The table lists 15 crystals of space group P3m1 with their volume per atom, maximum zone-centre phonon frequency without LO shift and density. All values come from MACE-MPA-0 calculations run in MACE 0.3.16.

<table>
<tr><th>crystal</th><th>volume per atom (Å³)</th><th>max. phonon at Γ, no LO shift (cm⁻¹)</th><th>density (g/cm³)</th></tr>
<tr><td>Ga2SbAs</td><td>26.9</td><td>228.18</td><td>5.195</td></tr>
<tr><td>MgZn2Se3</td><td>24.9</td><td>300.39</td><td>4.354</td></tr>
<tr><td>Si11Ge</td><td>20.6</td><td>414.68</td><td>2.558</td></tr>
<tr><td>BaSrReSnO6</td><td>20.1</td><td>753.78</td><td>5.160</td></tr>
<tr><td>CrCoTeSe</td><td>18.3</td><td>178.40</td><td>7.216</td></tr>
<tr><td>Zn2Cd3GeO6</td><td>14.9</td><td>562.76</td><td>5.923</td></tr>
<tr><td>Hf2Cd3SnO9</td><td>13.8</td><td>810.90</td><td>7.662</td></tr>
<tr><td>CeScO3</td><td>13.5</td><td>436.66</td><td>5.714</td></tr>
<tr><td>MgZn4SnO6</td><td>13.3</td><td>545.23</td><td>5.208</td></tr>
<tr><td>Cu5SnO6</td><td>13.1</td><td>473.05</td><td>5.610</td></tr>
<tr><td>Mg3Zn2GeO6</td><td>12.9</td><td>560.47</td><td>3.983</td></tr>
<tr><td>Ti3Ta3C4</td><td>12.8</td><td>635.89</td><td>9.504</td></tr>
<tr><td>HfSi7C8</td><td>11.3</td><td>856.17</td><td>4.338</td></tr>
<tr><td>GaInBN3</td><td>10.9</td><td>1035.26</td><td>6.016</td></tr>
<tr><td>HfTiGeO6</td><td>9.8</td><td>579.96</td><td>7.399</td></tr>
</table>

In the table, GaInBN3 has the highest maximum zone-centre phonon frequency without LO shift. That value is 1035.26 cm⁻¹. At the other end sits CrCoTeSe, with 178.40 cm⁻¹. Put the maximum zone-centre phonon frequency without LO shift next to the volume per atom. Where the maximum zone-centre phonon frequency without LO shift is higher, the volume per atom is mostly smaller. Compare BaSrReSnO6 with Cu5SnO6. The maximum zone-centre phonon frequency without LO shift is 753.78 cm⁻¹ for BaSrReSnO6 and 473.05 cm⁻¹ for Cu5SnO6. The volume per atom is 20.1 Å³ for BaSrReSnO6 and 13.1 Å³ for Cu5SnO6. So here the trend breaks, since the volume per atom of BaSrReSnO6 is larger. Here is another exception. Hf2Cd3SnO9 has the higher maximum zone-centre phonon frequency without LO shift, 810.90 cm⁻¹ against 560.47 cm⁻¹ for Mg3Zn2GeO6. Still, its volume per atom is larger: 13.8 Å³ against 12.9 Å³.